Calculated minimum optical phonon frequency, lattice parameter a, maximum zone-centre phonon frequency without LO shift and density of crystals of space group P3m1 that contain carbon

Here you find 14 crystals of space group P3m1 that contain carbon with their minimum optical phonon frequency, lattice parameter a, maximum zone-centre phonon frequency without LO shift and density, each calculated with PET-OMAD-S in UPET.

\begin{tabular}{lrrrr}
\hline
crystal & min. optical phonon at Γ (cm⁻¹) & a (Å) & max. phonon at Γ, no LO shift (cm⁻¹) & density (g/cm³) \\
\hline
Si2SnC3 & 124.0 & 3.226 & 898.2 & 4.69 \\
ZrSi2SnC2 & 33.2 & 3.220 & 860.2 & 5.19 \\
Nb6WC2O5 & 25.2 & 2.909 & 669.0 & 8.52 \\
ZrSi5Ge3C3 & -33.3 & 3.497 & 756.2 & 4.17 \\
NbWCO & 79.2 & 3.037 & 755.4 & 10.09 \\
NbW2CN2 & 103.0 & 2.900 & 692.9 & 13.32 \\
TaSi3SnC3 & -32.7 & 3.155 & 879.0 & 6.36 \\
ZrSi3C4 & -73.0 & 3.177 & 881.1 & 3.96 \\
Ge4PbC3 & 60.8 & 3.492 & 814.1 & 6.87 \\
HfGeSnC & 59.8 & 3.396 & 655.4 & 8.27 \\
Si2Ge2PbC & 22.6 & 3.193 & 802.2 & 6.40 \\
Nb2WCN2 & 144.4 & 2.925 & 708.8 & 10.71 \\
Si5Ge4Sn3C4 & 34.2 & 3.600 & 729.7 & 4.97 \\
NbVC & 190.5 & 2.993 & 644.7 & 7.06 \\
\hline
\end{tabular}

- The density and the lattice parameter a mostly move in opposite directions: where the density is higher, the lattice parameter a is usually smaller.
- Ge4PbC3 and ZrSi3C4 go against the tendency. The density of Ge4PbC3 is higher (6.87 g/cm³, compared with 3.96 g/cm³), and still its lattice parameter a is larger: 3.492 Å compared with 3.177 Å.
- The trend also fails for HfGeSnC and TaSi3SnC3. Here HfGeSnC reaches a higher density than TaSi3SnC3 does (8.27 g/cm³ and 6.36 g/cm³), while the lattice parameter a of HfGeSnC is larger than that of TaSi3SnC3 (3.396 Å and 3.155 Å).
- Averaged over the 5 crystals that contain niobium, the lattice parameter a comes to 2.953 Å. The other crystals give a mean of 3.328 Å.
- The lattice parameter a ranges from 2.900 Å for NbW2CN2 up to 3.600 Å for Si5Ge4Sn3C4.

Read each negative entry in the table as an imaginary frequency. If you find one, the structure is not stable in the form we computed.